### Estimated Vickers hardness and volume per atom of crystals of space group R-3m

I ran MACE-MPA-0 calculations in MACE for 10 crystals of space group R-3m, and the table gives the resulting estimated Vickers hardness and volume per atom.

```
crystal   estimated Vickers hardness (GPa)  volume per atom (Å³)
Si5CN8                               25.14                   8.3
Si3Ge3N8                             31.06                   9.2
SiGe5N8                              24.20                   9.9
Ge3Sn3N8                             15.39                  11.8
Si3C                                  5.18                  15.0
GaP                                   6.11                  20.6
Si3Ge                                 6.94                  21.1
SiGe                                  7.11                  21.7
Si3Sn                                 4.62                  23.8
SiSn                                  2.70                  27.1
```

The volume per atom and the estimated Vickers hardness tended to move in opposite directions: where the volume per atom was larger, the estimated Vickers hardness was mostly lower. This did not hold for SiGe compared with Si3C. With a larger volume per atom of 21.7 Å³ against 15.0 Å³, SiGe still had a higher estimated Vickers hardness, 7.11 GPa against 5.18 GPa. In terms of estimated Vickers hardness, Si3Ge3N8 was at the top with 31.06 GPa and SiSn at the bottom with 2.70 GPa.